**Crystals that contain thallium compared by elastic constant C33, shear modulus and volume per atom**

None of the values in this table are measured. The elastic constant C33, shear modulus and volume per atom of these 17 crystals that contain thallium come from PET-OMat-S calculations carried out in UPET.

| crystal | structure | C33 (GPa) | shear modulus (GPa) | volume per atom (Å³) |
|---|---|---|---|---|
| Sc2TlBi3 | P-6m2 | 40.4 | 4 | 31.28 |
| Tl3BrCl2 | P-6m2 | 32.2 | 5 | 35.92 |
| Tl2Te5 | I4/m | 44.6 | 11 | 37.45 |
| LuMgIn3Tl3 | P-4m2 | 53.7 | 11 | 26.20 |
| TlBiTe2 | R-3m | 35.3 | 14 | 36.62 |
| Tl2GeTe | I-42d | 41.1 | 14 | 36.93 |
| TlPb | R-3m | 74.1 | 14 | 31.55 |
| AlTlAg2S4 | I-4 | 63.6 | 16 | 23.96 |
| Ga2TlSb3 | I-4m2 | 53.4 | 20 | 32.91 |
| ZnTlAsSe | R3m | 82.8 | 20 | 28.09 |
| Al2GaTlSb4 | P-4m2 | 61.0 | 23 | 32.22 |
| InTlCu2S4 | I-4 | 76.7 | 24 | 22.33 |
| ScTlSe2 | R-3m | 78.6 | 24 | 26.58 |
| Tl4C3 | R-3m | 88.9 | 28 | 19.92 |
| GaTlCo4Re2 | R-3m | 188.0 | 48 | 13.72 |
| Mn2GaTlCo4 | R-3m | 243.7 | 70 | 12.68 |
| Cr4GaTlC2 | P-6m2 | 248.8 | 82 | 12.30 |

The highest elastic constant C33 in the table belongs to Cr4GaTlC2, at 248.8 GPa, and the lowest to Tl3BrCl2, at 32.2 GPa. You will see that shear modulus and elastic constant C33 tend to rise together: where the shear modulus is higher, the elastic constant C33 is mostly higher as well. A counterexample is Ga2TlSb3, which has a higher shear modulus than TlPb (20 GPa against 14 GPa) and still an elastic constant C33 that is lower (53.4 GPa against 74.1 GPa). The mean elastic constant C33 is 159.0 GPa for the 5 crystals that contain gallium and 59.3 GPa for all the others.